### Calculated maximum gap near the Fermi level and substitution energy for nitrogen-doped crystals

Here are 17 nitrogen-doped crystals with their maximum gap near the Fermi level and substitution energy. The values come from PBE calculations run in Quantum ESPRESSO.

| crystal | crystal structure | defect | max. gap near the Fermi level (eV) | substitution energy (eV) |
|---|---|---|---|---|
| BaSrTi2O6 | P4mm | N-doped, cell of 40 atoms | 1.516 | 5.244 |
| HfC | P6_3mc | N-doped, cell of 32 atoms | 0.783 | −2.421 |
| In2PO5 | P-1 | N-doped, cell of 32 atoms | 0.901 | 4.285 |
| ZrO2 | Ccce | N-doped, −3.6% biaxial strain in the (110) plane, cell of 24 atoms | 2.533 | 5.498 |
| NaNbO3 | R3c | N-doped, cell of 30 atoms | 1.437 | 5.112 |
| MgC2 | I4/mmm | N-doped, cell of 24 atoms | 1.593 | −0.903 |
| ZrTi2Pb3O9 | P4mm | N-doped, cell of 30 atoms | 1.533 | 4.886 |
| Mg3Zn2CdO6 | P3m1 | N-doped, cell of 36 atoms | 1.033 | 4.389 |
| Si5SnC6 | P3m1 | N-doped, cell of 36 atoms | 1.004 | 0.051 |
| Si2SnC3 | Imm2 | N-doped, cell of 30 atoms | 1.021 | −0.586 |
| Mg2Zn3O5 | R3m | N-doped, cell of 30 atoms | 0.949 | 4.818 |
| Al2CuAgO4 | P-6m2 | N-doped, cell of 32 atoms | 1.160 | 4.532 |
| Mg5ZnO6 | C2/m | N-doped, cell of 24 atoms | 2.559 | 5.493 |
| ZnBe3O4 | Amm2 | N-doped, cell of 32 atoms | 2.749 | 5.578 |
| ZnCr2O4 | I4_1/amd | N-doped, cell of 28 atoms | 0.909 | 3.232 |
| SiO2 | C2 | N-doped, cell of 24 atoms | 3.682 | 5.136 |
| Zn2CdS3 | R3 | N-doped, cell of 24 atoms | 1.393 | 3.534 |

- The maximum gap near the Fermi level runs from 0.783 eV for N-doped HfC up to 3.682 eV for N-doped SiO2.
- On the whole, substitution energy goes up with maximum gap near the Fermi level: where the maximum gap near the Fermi level is larger, the substitution energy tends to be higher too.
- This does not hold for N-doped MgC2 and N-doped Mg2Zn3O5, though: the maximum gap near the Fermi level of N-doped MgC2 is larger (1.593 eV compared with 0.949 eV), yet its substitution energy is lower than that of N-doped Mg2Zn3O5 (−0.903 eV compared with 4.818 eV).
- The same thing happens with N-doped Si2SnC3 and N-doped In2PO5. With 1.021 eV, N-doped Si2SnC3 has the larger maximum gap near the Fermi level (against 0.901 eV for N-doped In2PO5), but its substitution energy is lower: −0.586 eV against 4.285 eV.
- With maximum gap near the Fermi level values of 1.033 eV and 1.021 eV, N-doped Mg3Zn2CdO6 and N-doped Si2SnC3 are almost level. Their substitution energy is not, at 4.389 eV for N-doped Mg3Zn2CdO6 and −0.586 eV for N-doped Si2SnC3.

These are neutral defects, and the energies assume atoms are taken from or returned to the pure elements.